Calculations with r2SCAN in VASP gave the density and volume per atom of the 7 crystals that contain palladium shown below. The mean atomic mass is not a computed result. It follows from the chemical formula.

| crystal | structure | density (g/cm³) | volume per atom (Å³) | mean atomic mass (u) |
|---|---|---|---|---|
| AuPd2 | fluorite | 11.87 | 19.11 | 137 |
| V4Pd5Pt3 | C2 | 12.82 | 14.27 | 110 |
| SrPd | Cmcm | 5.91 | 27.26 | 97 |
| Sr3CaIn2Pd4 | P1 | 6.33 | 25.13 | 96 |
| PdSe | NiAs type | 8.35 | 18.42 | 93 |
| PdGe | Pnma | 9.21 | 16.15 | 90 |
| PdRu3Ge4 | Pm | 9.66 | 15.04 | 88 |

Where the density is higher, the volume per atom is mostly smaller. AuPd2 and PdGe depart from this. AuPd2 has the higher density (11.87 g/cm³ against 9.21 g/cm³), yet its volume per atom is larger (19.11 Å³ against 16.15 Å³).

With a mean atomic mass of 137 u against 90 u for PdGe, AuPd2 is the denser of the two. Its larger volume per atom does not offset this. Density is the ratio of mean atomic mass to volume per atom. The highest density in the table belongs to V4Pd5Pt3 (12.82 g/cm³), the lowest to SrPd (5.91 g/cm³).